Listed below are the effective electron mass and density of 15 crystals that contain gallium. All values are calculated, with r2SCAN as the method and VASP 6.6.1 as the program.

| crystal | structure | electron mass (mₑ) | density (g/cm³) |
|---|---|---|---|
| Sc3Al3Ga2N8 | Cm | 0.70 | 4.9 |
| Y3GaCu4O8 | C2/m | 0.67 | 5.2 |
| Sc2AlGaO6 | P-6m2 | 0.58 | 4.4 |
| YGaO3 | cubic perovskite | 0.51 | 6.2 |
| Sc3AlGaN5 | Cm | 0.41 | 4.8 |
| YAlGa2N4 | C2/m | 0.38 | 5.9 |
| Ga2O3 | P-3m1 | 0.29 | 5.9 |
| Ga2O3 | Pbcn | 0.23 | 6.6 |
| Al2Ga2InN5 | R3m | 0.21 | 5.3 |
| Sc2GaInN4 | Pm | 0.21 | 4.9 |
| Al4GaSb5 | Imm2 | 0.18 | 4.4 |
| Al2Ga2Sb3As | Pm | 0.10 | 4.8 |
| AlGa4As5 | Imm2 | 0.07 | 5.0 |
| Ga2CdSiAs4 | I-42m | 0.06 | 5.1 |
| Ga3InAs4 | Amm2 | 0.03 | 5.4 |

The 4 crystals that contain scandium have a mean density of 4.8 g/cm³, compared with 5.4 g/cm³ for the others. No clear relation between density and effective electron mass is apparent in this table.